# Crystals that contain oxygen: net spin moment per atom and formation energy

Each of the 11 crystals that contain oxygen below appears with its net spin moment per atom and formation energy. The values come from calculations with PBEsol in VASP.

| crystal | structure | net moment per atom (μB) | formation energy (eV/atom) |
|---|---|---|---|
| Mg3FeSi2O8 | Pmc2_1 | 0.29 | -2.608 |
| TiNbO4 | P4/mmm | 0.16 | -2.739 |
| Mn4ZnCdO8 | F222 | 0.00 | -1.599 |
| La3Al2FeO9 | Cmmm | 0.09 | -3.110 |
| MnCd2SiO6 | Fm-3m | 0.30 | -1.622 |
| CoCu3Pd4O8 | R-3m | 0.07 | -0.617 |
| KGdCo2O6 | P4/mmm | 1.11 | -1.676 |
| EuSiCO | P3m1 | 1.54 | -0.348 |
| V2Si2O7 | Fd-3m | 0.36 | -2.543 |
| SrCaTiMnO6 | Pmmm | 0.30 | -2.818 |
| HfTiNb2O8 | Cmm2 | 0.13 | -2.987 |

The net spin moment per atom varies from crystal to crystal without any evident link to the formation energy. The net spin moment per atom ranges from 0.00 μB for Mn4ZnCdO8 to 1.54 μB for EuSiCO.